**Minimum direct gap, electron affinity and ionisation energy of films with (001) faces**

The table lists minimum direct gap, electron affinity and ionisation energy for 10 films with (001) faces. All values were calculated with PBE in Quantum ESPRESSO. Before these calculations, all structures had been relaxed with PBEsol.

```json
[
  {"crystal": "LiCl(001)", "crystal structure": "rock salt", "film": "12.8 Å", "minimum direct gap (eV)": 5.96, "electron affinity (eV)": 1.1, "ionisation energy (eV)": 7.053},
  {"crystal": "NaCl(001)", "crystal structure": "rock salt", "film": "8.4 Å", "minimum direct gap (eV)": 5.08, "electron affinity (eV)": 1.6, "ionisation energy (eV)": 6.706},
  {"crystal": "CsCl(001)", "crystal structure": "rock salt", "film": "10.4 Å", "minimum direct gap (eV)": 4.75, "electron affinity (eV)": 1.1, "ionisation energy (eV)": 5.810},
  {"crystal": "MgO(001)", "crystal structure": "–", "film": "8 Å, Mg at the surface", "minimum direct gap (eV)": 3.61, "electron affinity (eV)": 1.6, "ionisation energy (eV)": 5.224},
  {"crystal": "Sr4H7F(001)", "crystal structure": "–", "film": "14 Å, F at the surface", "minimum direct gap (eV)": 2.97, "electron affinity (eV)": 1.2, "ionisation energy (eV)": 4.134},
  {"crystal": "BaH2(001)", "crystal structure": "Pnma", "film": "3.9 Å", "minimum direct gap (eV)": 2.57, "electron affinity (eV)": 1.3, "ionisation energy (eV)": 3.739},
  {"crystal": "CdS(001)", "crystal structure": "rock salt", "film": "5.4 Å", "minimum direct gap (eV)": 1.97, "electron affinity (eV)": 4.3, "ionisation energy (eV)": 5.268},
  {"crystal": "SiGeO4(001)", "crystal structure": "P-42_1m", "film": "16.7 Å", "minimum direct gap (eV)": 1.01, "electron affinity (eV)": 5.3, "ionisation energy (eV)": 6.340},
  {"crystal": "Sn3S2O4(001)", "crystal structure": "–", "film": "8 Å, S at the surface", "minimum direct gap (eV)": 0.86, "electron affinity (eV)": 5.7, "ionisation energy (eV)": 6.579},
  {"crystal": "SnO2(001)", "crystal structure": "–", "film": "8 Å, O at the surface", "minimum direct gap (eV)": 0.76, "electron affinity (eV)": 6.5, "ionisation energy (eV)": 7.234}
]
```

Crystals with a larger electron affinity mostly have a smaller minimum direct gap. NaCl(001) and Sr4H7F(001) go against this. NaCl(001) has the larger electron affinity (1.6 eV against 1.2 eV), yet its minimum direct gap is larger: 5.08 eV against 2.97 eV. Of the crystals listed, 4 contain oxygen. For them the electron affinity averages 4.8 eV. The remaining crystals average 1.8 eV.